Crystals of space group Pm that contain arsenic: maximum zone-centre phonon frequency without LO shift and estimated Vickers hardness

The table below gives the maximum zone-centre phonon frequency without LO shift and estimated Vickers hardness of 6 crystals of space group Pm that contain arsenic, calculated with PBE in the unnamed plane-wave code.

```
crystal     max. phonon at Γ, no LO shift (cm⁻¹)  estimated Vickers hardness (GPa)
AlGa2SbAs2                                 343.9                               5.3
AlGa2As2N                                  527.2                               6.9
AlGa2As2P                                  401.1                               6.6
In6SbAs5                                   205.3                               3.6
Al4SbAsP2                                  407.5                               5.9
Al3SbAs2                                   359.8                               5.3
```

If we sort the table by maximum zone-centre phonon frequency without LO shift, AlGa2As2N comes out on top with 527.2 cm⁻¹ and In6SbAs5 at the bottom with 205.3 cm⁻¹. You will see that estimated Vickers hardness and maximum zone-centre phonon frequency without LO shift tend to rise together: where the estimated Vickers hardness is higher, the maximum zone-centre phonon frequency without LO shift is mostly higher as well. The tendency does not hold everywhere. Take AlGa2As2P and Al4SbAsP2: AlGa2As2P has the higher estimated Vickers hardness, 6.6 GPa against 5.9 GPa, but its maximum zone-centre phonon frequency without LO shift of 401.1 cm⁻¹ is lower than the 407.5 cm⁻¹ of Al4SbAsP2. The 3 crystals that contain gallium have a mean maximum zone-centre phonon frequency without LO shift of 424.1 cm⁻¹. For the others the mean is 324.2 cm⁻¹.